**Results for crystals that contain gold: Drude plasma energy, density, electron mean free path at 300 K and product of resistivity and mean free path**

The table below lists the Drude plasma energy, density, electron mean free path at 300 K and product of resistivity and mean free path of 9 crystals that contain gold, as calculated with r2SCAN in the unnamed plane-wave code.

| crystal | structure | Drude plasma energy (eV) | density (g/cm³) | electron mean free path at 300 K (nm) | resistivity × mean free path (×10⁻¹⁶ Ω m²) |
|---|---|---|---|---|---|
| MgAuSn | half-Heusler | 6.75 | 8.449 | 16.83 | 12.121 |
| In4AgAu | P4/mmm | 7.55 | 8.877 | 13.59 | 11.156 |
| In4AuPd | P4/mmm | 7.58 | 9.314 | 16.36 | 10.791 |
| In2Cu2Au | P3m1 | 6.88 | 10.316 | 15.26 | 12.218 |
| CoAuSn2 | P-3m1 | 5.92 | 10.617 | 9.64 | 10.315 |
| Cu3Au | Cu3Au type | 7.60 | 12.368 | 31.37 | 9.122 |
| InNiAu2 | P4/mmm | 5.96 | 14.337 | 5.55 | 9.317 |
| InAu2Pd | P4/mmm | 6.75 | 14.632 | 8.05 | 9.611 |
| NbAu3 | P4/mmm | 6.27 | 16.248 | 8.30 | 9.554 |

For most pairs of crystals in the table, the one whose density is higher has the smaller product of resistivity and mean free path. One exception is In2Cu2Au compared with In4AgAu. Although the density of In2Cu2Au is higher, at 10.316 g/cm³ against 8.877 g/cm³, its product of resistivity and mean free path of 12.218 ×10⁻¹⁶ Ω m² is larger than the 11.156 ×10⁻¹⁶ Ω m² of In4AgAu. The highest density in this set belongs to NbAu3 (16.248 g/cm³), and the lowest density belongs to MgAuSn (8.449 g/cm³).